Computed minimum optical phonon frequency, volume per atom and density of crystals of space group Pmn2_1 that contain phosphorus

Listed below are 15 crystals of space group Pmn2_1 that contain phosphorus. For each, the minimum optical phonon frequency, volume per atom and density were obtained by calculation with PBEsol in VASP 6.6.1.

<table>
<tr><th>crystal</th><th>min. optical phonon at Γ (cm⁻¹)</th><th>volume per atom (Å³)</th><th>density (g/cm³)</th></tr>
<tr><td>Ru2AsP</td><td>90</td><td>14.02</td><td>9.121</td></tr>
<tr><td>RuAsP</td><td>134</td><td>15.41</td><td>7.433</td></tr>
<tr><td>FePI</td><td>117</td><td>17.38</td><td>6.808</td></tr>
<tr><td>In2PN</td><td>42</td><td>19.83</td><td>5.748</td></tr>
<tr><td>AlTlAsP</td><td>17</td><td>24.70</td><td>5.669</td></tr>
<tr><td>In2PBr</td><td>35</td><td>26.63</td><td>5.309</td></tr>
<tr><td>InBAsP</td><td>50</td><td>18.67</td><td>5.149</td></tr>
<tr><td>GaInAsP</td><td>60</td><td>23.97</td><td>5.030</td></tr>
<tr><td>Ga2PN</td><td>61</td><td>15.27</td><td>5.013</td></tr>
<tr><td>AlSbAsP</td><td>32</td><td>24.57</td><td>4.302</td></tr>
<tr><td>AlInP2</td><td>52</td><td>22.74</td><td>3.719</td></tr>
<tr><td>ScAlAsP</td><td>32</td><td>22.19</td><td>3.327</td></tr>
<tr><td>GaAlP2</td><td>94</td><td>20.28</td><td>3.248</td></tr>
<tr><td>B2PN</td><td>202</td><td>8.55</td><td>3.233</td></tr>
<tr><td>Li3PO4</td><td>157</td><td>9.65</td><td>2.491</td></tr>
</table>

The minimum optical phonon frequency ranges from 17 cm⁻¹ for AlTlAsP to 202 cm⁻¹ for B2PN. A larger volume per atom goes, as a rule, with a lower minimum optical phonon frequency. A counterexample is provided by GaInAsP and In2PN. The volume per atom is 23.97 Å³ for GaInAsP and 19.83 Å³ for In2PN, so that of GaInAsP is larger. The minimum optical phonon frequency is 60 cm⁻¹ for GaInAsP and 42 cm⁻¹ for In2PN, so that of GaInAsP is higher. A further exception is RuAsP, whose volume per atom of 15.41 Å³ is larger than the 14.02 Å³ of Ru2AsP, while its minimum optical phonon frequency of 134 cm⁻¹ is higher than that of Ru2AsP (90 cm⁻¹). Averaged over the 5 crystals that contain aluminium, the minimum optical phonon frequency is 45 cm⁻¹, compared with 95 cm⁻¹ for the others.